**Summary of formation energy and minimum direct gap in crystals that contain tellurium**

Using GPAW with PBE+D3(BJ), we computed the formation energy and minimum direct gap of 10 crystals that contain tellurium. The table summarizes the results.

<table>
<tr><th>crystal</th><th>structure</th><th>formation energy (eV/atom)</th><th>minimum direct gap (eV)</th></tr>
<tr><td>Bi3SbTe4Se2</td><td>Cm</td><td>−0.2433</td><td>0.3</td></tr>
<tr><td>TeO2</td><td>Pbca</td><td>−1.0962</td><td>2.1</td></tr>
<tr><td>MoTeSe</td><td>Pmma</td><td>−0.4733</td><td>0.8</td></tr>
<tr><td>ZnPTe3</td><td>C2/m</td><td>−0.0102</td><td>0.4</td></tr>
<tr><td>BiSbTe3</td><td>P2_1/m</td><td>−0.1707</td><td>0.2</td></tr>
<tr><td>Sc3SbTe3Se3</td><td>Pm</td><td>−1.0908</td><td>0.9</td></tr>
<tr><td>Ga8Te2Se5S</td><td>Pm</td><td>−0.5013</td><td>0.6</td></tr>
<tr><td>Y2Bi2Te3Se3</td><td>Cm</td><td>−1.0113</td><td>0.9</td></tr>
<tr><td>Sc3BiTe5Se</td><td>Cm</td><td>−0.8999</td><td>0.5</td></tr>
<tr><td>Bi2TeSe</td><td>P3m1</td><td>−0.2581</td><td>0.2</td></tr>
</table>

Crystals with a higher formation energy tend to have a smaller minimum direct gap. Compare ZnPTe3 and Bi2TeSe: ZnPTe3 has the higher formation energy, −0.0102 eV/atom against −0.2581 eV/atom, yet its minimum direct gap of 0.4 eV is larger than the 0.2 eV found for Bi2TeSe. A further case is MoTeSe against Sc3BiTe5Se. With −0.4733 eV/atom, MoTeSe has the higher formation energy (against −0.8999 eV/atom), but its minimum direct gap is larger, at 0.8 eV compared with 0.5 eV.